### Computed minimum direct gaps of crystals of two elements

Calculations with r2SCAN+D3(BJ) in GPAW 26.7.0 gave the minimum direct gaps shown here. The table contains 15 crystals of two elements. Atomic positions and cells were relaxed beforehand with r2SCAN. The mean atomic mass is not a result of the calculations. It follows from the formula.

| crystal | structure | minimum direct gap (eV) | mean atomic mass (u) |
|---|---|---|---|
| Mg2Pb | antifluorite | 0.75 | 85.27 |
| AlSb | P4_2/mnm | 1.30 | 74.37 |
| AlSb | wurtzite | 1.40 | 74.37 |
| Mg2Ge | antifluorite | 1.72 | 40.41 |
| BCl3 | P6_3/m | 2.03 | 29.29 |
| Mg2Sn | antifluorite | 2.06 | 55.77 |
| GaN | NiAs type | 2.26 | 41.87 |
| Mg2Si | antifluorite | 2.49 | 25.56 |
| SiC | Cm | 2.93 | 20.05 |
| SiC | P6_3mc | 3.58 | 20.05 |
| KN3 | R-3m | 4.98 | 20.28 |
| SiC | zinc blende | 5.08 | 20.05 |
| MgH2 | rutile | 5.29 | 8.77 |
| CaCl2 | rutile | 5.92 | 36.99 |
| CaCl2 | Pbcn | 6.29 | 36.99 |

The largest minimum direct gap in the table belongs to CaCl2 (Pbcn), at 6.29 eV. The smallest belongs to Mg2Pb, at 0.75 eV. A higher mean atomic mass tends to go with a smaller minimum direct gap. The rule does not hold for every pair. CaCl2 (Pbcn) and SiC (Cm) form an exception. The mean atomic mass of CaCl2 (Pbcn) is 36.99 u, against 20.05 u for SiC (Cm). The minimum direct gap of CaCl2 (Pbcn) is 6.29 eV, which is larger than the 2.93 eV of SiC (Cm). For the 3 crystals that contain chlorine, the minimum direct gap averages 4.75 eV. For all others it averages 2.82 eV. Consider the series Mg2Si 2.49 eV, Mg2Ge 1.72 eV, Mg2Sn 2.06 eV, Mg2Pb 0.75 eV. One element moves down its group, but the minimum direct gap shows no steady trend.